# Interlayer binding energy, mean nearest-neighbour distance and band gap of sheets that contain antimony

The table lists the interlayer binding energy, mean nearest-neighbour distance and band gap of 12 sheets that contain antimony, calculated with PBE+D3(BJ) in VASP 6.6.1.

```
crystal,form,binding energy of the two layers (J/m²),mean nearest-neighbour distance (Å),band gap (eV)
GaSbTeSe2,"turned 180°, Se over Sb",0.44,2.7623,0.0
ScSbTe3,"turned 180°, Te over Te",0.26,2.9235,0.1
Sb2Se3,"parallel, Se over Sb",0.35,2.8308,0.3
Sb2TeSeS,"turned 180°, Te over Sb",0.38,2.8547,0.3
ScSbTe2Se,"turned 180°, Se over a deeper Te",0.39,2.8462,0.3
Sb2Te2Se,"turned 180°, Se over Te",0.24,2.9471,0.4
BiSbSe3,"parallel, Se over Sb",0.34,2.8597,0.5
GaSbSe2S,"parallel, Se over S",0.23,2.6255,0.5
BiSbTe2Se,"parallel, Te over Sb",0.38,3.0107,0.5
BiSbTeSe2,"parallel, Se over Te",0.42,2.9030,0.6
BiSbTe3,"turned 180°, Te over Te",0.23,3.0513,0.6
BiSbS3,"turned 180°, S over S",0.20,2.7334,0.8
```

The mean nearest-neighbour distance is largest for BiSbTe3 (3.0513 Å) and smallest for GaSbSe2S (2.6255 Å). Knowing the band gap of a crystal in this table does not allow a useful estimate of its mean nearest-neighbour distance.